This table collects our PBE results for the density of states near the Fermi level and change in volume per atom of 9 point defects in crystals that contain titanium. We run all calculations in Quantum ESPRESSO.

<table>
<tr><th>crystal</th><th>crystal structure</th><th>defect</th><th>DOS within 0.4 eV of the Fermi level (states/eV per atom)</th><th>change in volume (%)</th></tr>
<tr><td>Ti3Ir</td><td>Pm-3n</td><td>12.5% Cd</td><td>1.3</td><td>1.6</td></tr>
<tr><td>Ti4C3</td><td>C2/m</td><td>25% Pb, +3% biaxial strain in the (10-10) plane</td><td>0.6</td><td>7.5</td></tr>
<tr><td>Ti2C</td><td>Fd-3m</td><td>12.5% B</td><td>0.6</td><td>1.0</td></tr>
<tr><td>TiMo3N4</td><td>P-3m1</td><td>25% B, +2% biaxial strain in the (0001) plane</td><td>0.5</td><td>1.9</td></tr>
<tr><td>TiMoN2</td><td>P-6m2</td><td>25% C, +0.8% biaxial strain in the (0001) plane</td><td>0.5</td><td>0.3</td></tr>
<tr><td>Ti6Al16Ir7</td><td>Fm-3m</td><td>Nb-doped, cell of 29 atoms</td><td>0.4</td><td>0.0</td></tr>
<tr><td>TiRu</td><td>CsCl type</td><td>Sc-doped, cell of 32 atoms</td><td>0.3</td><td>0.7</td></tr>
<tr><td>Ti4C3N</td><td>Pm-3m</td><td>O-doped, cell of 32 atoms</td><td>0.3</td><td>0.2</td></tr>
<tr><td>Hf2Ti3C5</td><td>R-3m</td><td>11.1% W</td><td>0.2</td><td>-0.1</td></tr>
</table>

The change in volume per atom is largest for Ti4C3 with 25% Pb, at 7.5 %, and smallest for Hf2Ti3C5 with 11.1% W, at -0.1 %. As a tendency, the table pairs a higher density of states near the Fermi level with a larger change in volume per atom. The tendency does not hold for Ti2C with 12.5% B and TiMo3N4 with 25% B. Although Ti2C with 12.5% B has the higher density of states near the Fermi level of the two, 0.6 states/eV per atom against 0.5 states/eV per atom, its change in volume per atom of 1.0 % is smaller than the 1.9 % of TiMo3N4 with 25% B.